# Computed mean nearest-neighbour distance and surface energy for films that contain copper

Here we look at 15 films that contain copper. For each one, the mean nearest-neighbour distance and surface energy were computed with PBEsol, using VASP, and the results are collected in the table.

| crystal | crystal structure | film | mean nearest-neighbour distance (Å) | surface energy (J/m²) |
|---|---|---|---|---|
| CuAuSn(001) | I4/mmm | 6.4 Å | 2.7090 | 0.756 |
| CuAuSn2(010) | Pnnm | 10.9 Å | 2.6468 | 0.769 |
| Cu3AuSn4(10-10) | P-3m1 | 10.8 Å | 2.5782 | 0.891 |
| Cu5Au2(100) | C2/m | 4.4 Å | 2.5243 | 1.478 |
| NiCu6(001) | C2/m | 7.5 Å | 2.4613 | 1.954 |
| CoCu2(001) | I4/mmm | 22.0 Å | 2.4518 | 1.835 |
| NiCu(110) | CsCl type | 9.8 Å | 2.3956 | 2.095 |
| TiAlCoCu(110) | P4mm | 4.0 Å | 2.3942 | 1.826 |
| CuBiTeO(100) | P4/nmm | 6.0 Å | 2.3578 | 0.493 |
| Cu3Se2(100) | P-42_1m | 9.4 Å | 2.3378 | 1.148 |
| YCuSO(11-20) | R3m | 7.6 Å | 2.1381 | 0.997 |
| GaCu2BS4(100) | I-4 | 10.2 Å | 2.0227 | 1.100 |
| Cu2NCl(100) | C2 | 7.1 Å | 1.8831 | 0.687 |
| CuScO2(11-20) | P6_3/mmc | 4.8 Å | 1.8710 | 1.198 |
| AlGaCu2O4(11-20) | P-3m1 | 4.4 Å | 1.8171 | 1.335 |

If you look for a link between mean nearest-neighbour distance and surface energy here, you will not find a clear one. The 3 crystals that contain tin have a mean surface energy of 0.805 J/m². For the others the mean is 1.345 J/m². Of all the crystals listed, NiCu(110) has the highest surface energy and CuBiTeO(100) the lowest surface energy, with 2.095 J/m² and 0.493 J/m².